Logged here are 11 crystals of space group P4/mmm with their formation energy, band gap and mean nearest-neighbour distance, computed at the HSE06 level using the unnamed code. The mean atomic mass given in the table is simply taken from the formula of each crystal.

| crystal | formation energy (eV/atom) | band gap (eV) | mean nearest-neighbour distance (Å) | mean atomic mass (u) |
|---|---|---|---|---|
| AlInPt6 | -0.6795 | 0.0 | 2.737 | 164 |
| AlInAu6 | -0.1623 | 0.0 | 2.871 | 165 |
| Ba2TiRuO6 | -2.5306 | 0.0 | 2.144 | 52 |
| Al2SbAs | -0.0600 | 0.0 | 2.747 | 63 |
| AlInIr6 | -0.1687 | 0.0 | 2.696 | 162 |
| Pb2SeS | -0.5771 | 0.7 | 3.036 | 131 |
| SrSc2TiO6 | -2.5720 | 0.9 | 2.115 | 32 |
| Ba3ZnP2O | -1.3327 | 1.2 | 2.486 | 79 |
| CeSnO4 | -2.4080 | 2.1 | 2.244 | 54 |
| Ba2NbGaO6 | -2.7180 | 2.1 | 2.134 | 53 |
| SrSc2HfO6 | -2.9590 | 3.0 | 2.121 | 45 |

Mean nearest-neighbour distance runs from 2.115 Å for SrSc2TiO6 up to 3.036 Å for Pb2SeS. By and large, the formation energy rises with the mean nearest-neighbour distance. Crystals whose mean nearest-neighbour distance is larger tend to have a formation energy that is higher. It does not hold for Pb2SeS against Al2SbAs: mean nearest-neighbour distance 3.036 Å against 2.747 Å, but formation energy -0.5771 eV/atom against -0.0600 eV/atom, so the formation energy of Pb2SeS is lower.